Results for films with (11-20) faces that contain antimony: ionisation energy, electron affinity and minimum direct gap

The table lists the ionisation energy, electron affinity and minimum direct gap of 7 films with (11-20) faces that contain antimony, calculated with HSE03 in VASP 6.6.1. Relaxation of the crystal structures had been done with PBE before the present calculations.

| crystal | crystal structure | film | ionisation energy (eV) | electron affinity (eV) | minimum direct gap (eV) |
|---|---|---|---|---|---|
| AlInSbAs(11-20) | R3m | 4.4 Å | 5.48 | 3.51 | 2.110 |
| GaInSb2(11-20) | P3m1 | 4.5 Å | 5.37 | 3.60 | 1.777 |
| Al2In2SbP3(11-20) | – | 8 Å, Sb at the surface | 5.46 | 3.65 | 1.899 |
| AlIn2Sb2As(11-20) | P3m1 | 9.0 Å | 5.14 | 3.86 | 1.285 |
| AlGa2SbP2(11-20) | P3m1 | 8.1 Å | 5.32 | 3.91 | 1.743 |
| B2SbP(11-20) | P3m1 | 6.9 Å | 5.08 | 4.08 | 1.356 |
| AlBSbAs(11-20) | R3m | 7.8 Å | 5.31 | 4.22 | 1.361 |

No crystal here exceeds AlBSbAs(11-20) in electron affinity, and none falls below AlInSbAs(11-20). As a tendency, the electron affinity is smaller in those crystals whose ionisation energy is higher. The tendency does not hold for Al2In2SbP3(11-20) and GaInSb2(11-20). Although Al2In2SbP3(11-20) has a higher ionisation energy (5.46 eV, compared with 5.37 eV), its electron affinity is larger: 3.65 eV against 3.60 eV. A mean electron affinity of 3.65 eV is found for the 4 crystals that contain indium, compared with 4.07 eV for the rest.